**Crystals that contain oxygen: minimum optical phonon frequency and mean nearest-neighbour distance**

Using PBE+D3(BJ) as implemented in VASP, we obtain the minimum optical phonon frequency and mean nearest-neighbour distance of 14 crystals that contain oxygen, shown in the table.

| crystal | structure | min. optical phonon at Γ (cm⁻¹) | mean nearest-neighbour distance (Å) |
|---|---|---|---|
| HfZnAl2O6 | P-3m1 | 48 | 1.89 |
| AlHO2 | Cmc2_1 | 229 | 1.45 |
| La2O3 | P-3m1 | 102 | 2.43 |
| YAlO3 | P3m1 | 137 | 1.96 |
| V2O5 | P2_1/m | 90 | 1.71 |
| Zn2SO4 | P2/c | 58 | 1.67 |
| TiCdCl2O2 | Pmm2 | -131 | 2.16 |
| PdSO | R3m | 322 | 2.19 |
| GdBrO | P4/nmm | 78 | 2.57 |
| BiIO | P4/nmm | 52 | 2.69 |
| ZnSn2O3 | P2_1/m | 47 | 2.11 |
| ZrMo2O8 | P-3m1 | 34 | 1.79 |
| Ta2O5 | P2_1/m | 73 | 1.87 |
| TiZnCl2O2 | Pmm2 | 13 | 2.09 |

The largest mean nearest-neighbour distance belongs to BiIO, with 2.69 Å. At the other end, the mean nearest-neighbour distance of AlHO2 is smallest, with 1.45 Å. We find no clear connection between the minimum optical phonon frequency and the mean nearest-neighbour distance of these crystals.

A negative frequency in this table stands for an imaginary mode and indicates that the crystal is not stable in the structure considered. These calculations leave open whether all the crystals can be made, since some of them are known only from theory.